### Band gap, surface energy and ionisation energy in a set of films with (110) faces that contain nitrogen

For 16 films with (110) faces that contain nitrogen, the table gives the band gap, surface energy and ionisation energy. These values come from calculations with r2SCAN, carried out in VASP.

```
crystal       crystal structure    film  band gap (eV)  surface energy (J/m²)  ionisation energy (eV)
NbN(110)                 I4_1md   6.1 Å           0.30                  2.971                     2.9
ScInN2(110)              P4/mmm   9.1 Å           0.35                  1.102                     3.9
Ca2AuN(110)                Cmcm   3.4 Å           0.75                  0.884                     2.6
YN(110)               rock salt  10.3 Å           0.93                  2.346                     2.9
SiN2(110)                  Pa-3   9.4 Å           1.02                  4.702                     5.8
Sc4InN5(110)             I4/mmm   9.1 Å           1.25                  1.235                     3.9
Mg3BN3(110)              P4/mmm   4.4 Å           1.36                  0.845                     4.3
ScAlN2(110)              P4/mmm   6.4 Å           1.68                  1.150                     3.7
Al2InN3(110)             Cmc2_1   9.8 Å           2.02                  2.064                     5.5
LiGe2N3(110)             Cmc2_1   4.8 Å           2.55                  1.538                     5.6
NaNO2(110)                 Imm2   6.1 Å           3.11                  0.167                     6.1
BN(110)             zinc blende  15.3 Å           3.12                  2.964                     6.9
AlN(110)            zinc blende  20.1 Å           3.32                  2.544                     5.8
LiSi2N3(110)             Cmc2_1   4.6 Å           3.79                  1.869                     5.4
Si2N2O(110)              Cmc2_1  14.2 Å           4.31                  2.051                     6.9
H4BrN(110)                P-43m   8.4 Å           4.34                  0.207                     5.8
```

There is a tendency here: where the ionisation energy is higher, the band gap is mostly larger as well. SiN2(110) does not fit this tendency: its ionisation energy is higher than that of LiSi2N3(110) (5.8 eV against 5.4 eV), yet its band gap is smaller (1.02 eV against 3.79 eV). Another case runs against the tendency. BN(110) has a higher ionisation energy than H4BrN(110), 6.9 eV compared with 5.8 eV, but its band gap of 3.12 eV is smaller than the 4.34 eV found for H4BrN(110). No crystal in the table exceeds H4BrN(110) in band gap, which reaches 4.34 eV there, and none falls below NbN(110), at 0.30 eV. By ionisation energy alone, Al2InN3(110) (5.5 eV) and LiSi2N3(110) (5.4 eV) are hard to tell apart. Their band gaps, 2.02 eV and 3.79 eV, are clearly different.